## Minimum direct gaps in crystals of space group P-42_1m from calculations

This table lists the minimum direct gaps of 7 crystals of space group P-42_1m. The values were calculated with PBE in GPAW 26.7.0. A relaxation with PBEsol was done first. The calculations here use the resulting structures. The mean atomic mass follows from the formula alone. No calculation was needed for it.

| crystal | mean atomic mass (u) | minimum direct gap (eV) |
|---|---|---|
| SiGeO4 | 27.45 | 2.8 |
| Y2Si3N4O3 | 30.51 | 3.5 |
| SnSiO4 | 35.13 | 1.8 |
| WO3 | 57.96 | 1.2 |
| TiAg4Se2S2 | 77.93 | 1.5 |
| HfAg4Se2S2 | 92.45 | 1.3 |
| YAgTe2 | 112.99 | 0.9 |

Of all crystals in the table, Y2Si3N4O3 has the largest minimum direct gap, at 3.5 eV. YAgTe2 has the smallest minimum direct gap, at 0.9 eV. When the mean atomic mass is higher, the minimum direct gap is usually smaller. Comparing Y2Si3N4O3 and SiGeO4 shows an exception. The mean atomic mass is higher for Y2Si3N4O3 (30.51 u) than for SiGeO4 (27.45 u). The minimum direct gap, however, is larger for Y2Si3N4O3 (3.5 eV) than for SiGeO4 (2.8 eV). A mean minimum direct gap of 2.7 eV is found for the 3 crystals that contain silicon. The remaining crystals give a mean of 1.2 eV.